**Elastic constant C12 and Young's modulus across crystals of four elements**

The elastic constant C12 and Young's modulus below were calculated for 13 crystals of four elements with PBEsol, using the unnamed plane-wave code. Unlike the other columns, the mean atomic mass is taken from the formula.

| crystal | C12 (GPa) | Young's modulus (GPa) | mean atomic mass (u) |
|---|---|---|---|
| Ba2CrHgS4 (P4/mmm) | 29.9 | 29.95 | 82 |
| Hg6TeSeS4 (P3m1) | 47.9 | 38.39 | 128 |
| Cu2SiSnP4 (I-4) | 90.9 | 58.25 | 50 |
| Ba2AlOsSe6 (Fm-3m) | 47.7 | 60.73 | 97 |
| Al2InAsP2 (P3m1) | 49.5 | 97.80 | 51 |
| Al4SbAsP2 (I-42m) | 55.4 | 99.23 | 46 |
| La2HfPbO6 (R-3) | 109.7 | 117.14 | 76 |
| Ba2NbBiO6 (P4/mmm) | 71.4 | 157.90 | 67 |
| ZrTiCo2P2 (P-4m2) | 123.3 | 253.11 | 53 |
| TaAlCoIr (P4mm) | 147.2 | 301.63 | 115 |
| HfTi2N2O (I4mm) | 236.7 | 340.40 | 53 |
| YSc2AlN4 (I4/mmm) | 91.9 | 342.12 | 33 |
| Ti2Ta2VC5 (R-3m) | 150.7 | 529.47 | 57 |

Ti2Ta2VC5 tops the table in Young's modulus with 529.47 GPa, while Ba2CrHgS4 is at the bottom with 29.95 GPa. On the whole, the Young's modulus is higher where the elastic constant C12 is higher. One exception is Cu2SiSnP4 compared with Al2InAsP2: a higher elastic constant C12 (90.9 GPa against 49.5 GPa), but a lower Young's modulus (58.25 GPa against 97.80 GPa). Averaged over the 3 crystals that contain titanium, the Young's modulus is 374.33 GPa. For the others it is 130.31 GPa.